The table lists the formation energy and band gap of 12 crystals that contain oxygen, all calculated with AM05 in Quantum ESPRESSO.

| crystal | formation energy (eV/atom) | band gap (eV) |
|---|---|---|
| Al2CO (R-3m) | -1.1991 | 0.59 |
| LiOsO3 (R-3c) | -1.3178 | 0.00 |
| SrPbO3 (Imma) | -1.7040 | 0.51 |
| HfWO4 (P4/mmm) | -2.3604 | 0.00 |
| Sr2VReO6 (Fm-3m) | -2.4017 | 0.00 |
| CsNbO3 (P4mm) | -2.4217 | 1.60 |
| SrO (zinc blende) | -2.5525 | 2.60 |
| SrO (rock salt) | -2.7045 | 3.26 |
| ScAlO3 (R3c) | -3.1968 | 4.78 |
| LaLuO3 (P3m1) | -3.4369 | 4.22 |
| YScO3 (R32) | -3.4819 | 4.39 |
| LuYO3 (P3m1) | -3.5516 | 4.39 |

Among these crystals, Al2CO has the highest formation energy, at -1.1991 eV/atom, while LuYO3 has the lowest, at -3.5516 eV/atom. Where the formation energy is higher, the band gap is usually smaller. An exception is Al2CO against HfWO4: Al2CO has the higher formation energy of the two (-1.1991 eV/atom against -2.3604 eV/atom), yet its band gap of 0.59 eV is larger than that of HfWO4 (0.00 eV).